This table holds 7 films that contain silicon. For each one it gives the work function and density of states near the Fermi level, as calculated with r2SCAN in VASP 6.6.1. Before these calculations, all structures had been relaxed with PBE.

```
crystal         crystal structure                     film  work function (eV)  DOS within 0.2 eV of the Fermi level (states/eV per atom)
NiSi2(111)               fluorite                   15.7 Å               4.713                                                      0.302
W3Si5Ge(010)                 Fmm2                   13.8 Å               4.294                                                      0.424
Zr9Si4As2(100)                  –  11 Å, As at the surface               3.720                                                      0.865
VCoNiSi6(100)                I4mm                    3.6 Å               4.595                                                      0.440
CoPdSi2(100)                 P2_1                   13.9 Å               4.708                                                      0.465
TiSi(100)                    Pnma                    9.8 Å               2.917                                                      0.511
TiSi2(001)                   Fddd                    4.3 Å               3.887                                                      0.714
```

As a rule, the work function is smaller where the density of states near the Fermi level is higher. The rule does not always hold. W3Si5Ge(010) and CoPdSi2(100) are a counterexample. With 0.465 states/eV per atom against 0.424 states/eV per atom, CoPdSi2(100) has the higher density of states near the Fermi level. But its work function is larger: 4.708 eV, against 4.294 eV for W3Si5Ge(010). Of all crystals here, NiSi2(111) has the largest work function. Its value is 4.713 eV. The smallest work function belongs to TiSi(100), with 2.917 eV.